We calculated the minimum direct gaps of 6 crystals that contain arsenic with G0W0@HSE06. The calculations were run in VASP 6.6.1. The results are in the table. The structures used here come from an earlier relaxation with PBEsol. The mean atomic mass follows from the formula alone. It is not a result of the calculations.

```
crystal            minimum direct gap (eV)  mean atomic mass (u)
ZnGeAs2 (I-42d)                      1.310                    72
Al3In2As4P (Imm2)                    2.114                    64
CsNa2As (Heusler)                    1.804                    63
MgGeAs2 (I-42d)                      1.876                    62
Al2AsP (Pmn2_1)                      2.483                    40
B4AsP3 (I-42m)                       2.244                    26
```

In most cases, a higher mean atomic mass goes with a smaller minimum direct gap. There may be exceptions. Compare Al3In2As4P with CsNa2As. The mean atomic mass is higher for Al3In2As4P (64 u) than for CsNa2As (63 u). But the minimum direct gap of Al3In2As4P (2.114 eV) is larger than that of CsNa2As (1.804 eV). The 3 crystals that contain phosphorus have a mean minimum direct gap of 2.280 eV. For the rest, the mean is 1.663 eV.